Films that contain aluminium: minimum direct gap and ionisation energy

This table holds calculated minimum direct gap and ionisation energy for 13 films that contain aluminium. The calculations used PBE as implemented in CP2K 2026.2. The structures used here were first relaxed with PBEsol.

```
crystal            crystal structure                    film  minimum direct gap (eV)  ionisation energy (eV)
AlInCu2O4(010)                  C2/m                   6.1 Å                     0.38                    4.63
AlSb(110)                zinc blende                  13.1 Å                     1.27                    4.93
AlIn2Cu3O6(100)                 C2/m                  15.2 Å                     0.64                    4.96
Al4GaSbAs4(11-20)                R3m                   8.2 Å                     1.24                    4.98
Al2PN(11-20)                     R3m                  10.3 Å                     0.79                    4.99
AlGaB2N4(010)                     Cm                   7.1 Å                     2.13                    5.30
AlGa2N3(010)                    Imm2                   4.7 Å                     1.79                    5.31
Al6SbAs3P2(10-10)               P31m                  12.0 Å                     1.58                    5.35
GaAl3N4(100)                  Pmn2_1                   7.8 Å                     2.49                    5.73
AlP(110)                           –  10 Å, P at the surface                     1.26                    5.93
La2ScAlO6(11-20)                 R-3                  11.1 Å                     3.82                    5.94
ScAlO3(100)                     C2/m                  18.5 Å                     4.38                    6.49
NbAlO4(001)                     C2/m                  12.3 Å                     3.37                    6.92
```

In most cases, the ionisation energy is higher where the minimum direct gap is larger. Compare AlGaB2N4(010) and AlP(110): minimum direct gap 2.13 eV against 1.26 eV, ionisation energy 5.30 eV against 5.93 eV. Despite the larger minimum direct gap, AlGaB2N4(010) has the lower ionisation energy.

AlSb(110) and Al2PN(11-20) also go against the tendency. The minimum direct gap of AlSb(110) is larger (1.27 eV vs. 0.79 eV), but its ionisation energy (4.93 eV) is lower than that of Al2PN(11-20) (4.99 eV). AlInCu2O4(010) sits at the bottom in minimum direct gap with 0.38 eV. ScAlO3(100) sits at the top with 4.38 eV. AlSb(110) (1.27 eV) and AlP(110) (1.26 eV) match in minimum direct gap. Their ionisation energy differs: 4.93 eV for AlSb(110), 5.93 eV for AlP(110).